**Computed values of mean nearest-neighbour distance and formation energy for crystals that contain silicon**

The table below lists the mean nearest-neighbour distance and formation energy of 6 crystals that contain silicon, all of which were calculated with MACE-MPA-0 in MACE 0.3.16.

```
crystal     structure  mean nearest-neighbour distance (Å)  formation energy (eV/atom)
SiSn3             R3m                               2.6693                       0.115
Si3SnC4          P3m1                               1.9213                       0.081
Ru2Si            Pnma                               2.4540                      -0.405
SiGeO4           Pmmm                               1.8306                      -2.247
HfSiGeSnO8        I-4                               1.7991                      -2.472
NaScSi2O6        C2/c                               1.7538                      -3.065
```

There is a tendency in the table for a higher formation energy to go together with a larger mean nearest-neighbour distance, even if not every crystal fits it. Si3SnC4 does not follow this trend, however: its formation energy is higher than that of Ru2Si (0.081 eV/atom against -0.405 eV/atom), yet its mean nearest-neighbour distance, 1.9213 Å, is smaller than the 2.4540 Å of Ru2Si. The 3 crystals that contain oxygen have a mean formation energy of -2.595 eV/atom, compared with -0.070 eV/atom for the rest. The formation energy ranges from -3.065 eV/atom for NaScSi2O6, which has the lowest formation energy, up to 0.115 eV/atom for SiSn3, which has the highest formation energy.